Below are calculated transverse speed of sound, formation energy and shear modulus for 10 crystals of space group Amm2. Method: PET-OMat-S, program: UPET.

```
crystal      transverse speed of sound (km/s)  formation energy (eV/atom)  shear modulus (GPa)
TaNb5N6                                 4.851                     −1.1559                  214
V2Co4Si3Ge                              2.731                     −0.2594                   48
GdYGe2                                  2.603                     −0.8657                   47
Al8SiCS2N4                              4.984                     −0.7232                   69
Co5Pd                                   2.972                      0.0427                   84
Fe4NiCu2Pt                              2.540                      0.0005                   66
Al2Co3Cu3                               2.729                     −0.1685                   55
MnFe2Ni2Pd3                             2.561                     −0.0594                   61
Ni2CuSn                                 2.348                     −0.1207                   52
La2Zn6Ge2Sn                             2.275                     −0.4189                   35
```

- On the whole, shear modulus goes up with transverse speed of sound: where the transverse speed of sound is higher, the shear modulus tends to be higher too.
- This does not hold for V2Co4Si3Ge and Fe4NiCu2Pt, though: the transverse speed of sound of V2Co4Si3Ge is higher (2.731 km/s compared with 2.540 km/s), yet its shear modulus is lower than that of Fe4NiCu2Pt (48 GPa compared with 66 GPa).
- GdYGe2 and Ni2CuSn are another exception: GdYGe2 has the higher transverse speed of sound (2.603 km/s against 2.348 km/s), yet its shear modulus is lower (47 GPa against 52 GPa).
- Of all the crystals here, La2Zn6Ge2Sn has the lowest transverse speed of sound, 2.275 km/s, and Al8SiCS2N4 the highest, 4.984 km/s.